Listed here are 8 crystals of three elements together with their volume per atom, density and formation energy, each calculated with MACE-MPA-0 in MACE.

| crystal | volume per atom (Å³) | density (g/cm³) | formation energy (eV/atom) |
|---|---|---|---|
| Mg2Zn3O5 (R3m) | 12.33 | 4.37 | -2.040 |
| Y2Al3N5 (I4/mmm) | 11.69 | 4.67 | -1.164 |
| V5CN4 (R-3m) | 8.63 | 6.21 | -0.921 |
| CuBiO3 (R-3c) | 14.32 | 7.44 | -0.916 |
| GaInSe2 (I4/mcm) | 27.19 | 5.23 | -0.512 |
| CrWP4 (Cm) | 13.97 | 7.13 | -0.357 |
| GaInTe2 (R-3m) | 28.40 | 6.43 | -0.290 |
| Cr2MoSi (Ama2) | 12.60 | 7.51 | -0.251 |

On the whole, the formation energy is higher where the density is higher, though the tendency is not strict. The tendency does not hold for CuBiO3 and GaInTe2. Although the density of CuBiO3 is higher (7.44 g/cm³, compared with 6.43 g/cm³), its formation energy of -0.916 eV/atom is lower than the -0.290 eV/atom of GaInTe2. Cr2MoSi shows the highest density, 7.51 g/cm³, whereas Mg2Zn3O5 shows the lowest, 4.37 g/cm³.